**Effective electron mass and band gap for a set of crystals of three elements**

Calculated effective electron mass and band gap are tabulated for 19 crystals of three elements. Calculations were done with mBJ in VASP. Relaxation of the structures was done earlier, with PBE, a different method. The mean atomic mass is given by the chemical formula alone and was not calculated.

| crystal | electron mass (mₑ) | band gap (eV) | mean atomic mass (u) |
|---|---|---|---|
| MgSiN2 (Pna2_1) | 0.38 | 5.34 | 20.10 |
| Li3PS4 (I-42m) | 1.46 | 3.90 | 22.50 |
| Al3PN2 (Imm2) | 0.35 | 0.68 | 23.32 |
| InP3O9 (Cc) | 0.75 | 6.81 | 27.06 |
| Si3SnO8 (P-4) | 1.37 | 6.03 | 27.58 |
| KNiF3 (cubic perovskite) | 2.98 | 6.39 | 30.96 |
| Li2HfO3 (C2/c) | 0.88 | 6.07 | 40.06 |
| MgSnN2 (P3m1) | 0.16 | 0.60 | 42.76 |
| NaReO4 (I4_1/a) | 6.09 | 4.82 | 45.53 |
| LiAgCl2 (P4/mmm) | 0.41 | 3.11 | 46.43 |
| SrSnF4 (P2_1) | 1.09 | 4.71 | 47.05 |
| Zn5Cd2O7 (R3m) | 0.33 | 1.63 | 47.41 |
| BaSrF4 (P4/mmm) | 1.61 | 9.56 | 50.16 |
| CsKF2 (R-3m) | 0.84 | 8.04 | 52.50 |
| Sr2ZnP2 (Ibam) | 0.69 | 1.51 | 60.51 |
| CuAgCl2 (P4/mmm) | 0.38 | 1.17 | 60.58 |
| Hf3Ge3N8 (Imm2) | 0.27 | 1.76 | 61.82 |
| Al5AgSe8 (F-43m) | 0.16 | 1.00 | 62.47 |
| TaNbN2 (Imm2) | 0.54 | 0.64 | 75.47 |

A larger effective electron mass mostly goes with a larger band gap here. Compare NaReO4 (effective electron mass 6.09 mₑ, band gap 4.82 eV) with CsKF2 (effective electron mass 0.84 mₑ, band gap 8.04 eV). NaReO4 has the larger effective electron mass, yet the smaller band gap. A further exception is found for TaNbN2 and Hf3Ge3N8: TaNbN2 has the larger effective electron mass (0.54 mₑ against 0.27 mₑ), yet its band gap is smaller than that of Hf3Ge3N8 (0.64 eV against 1.76 eV).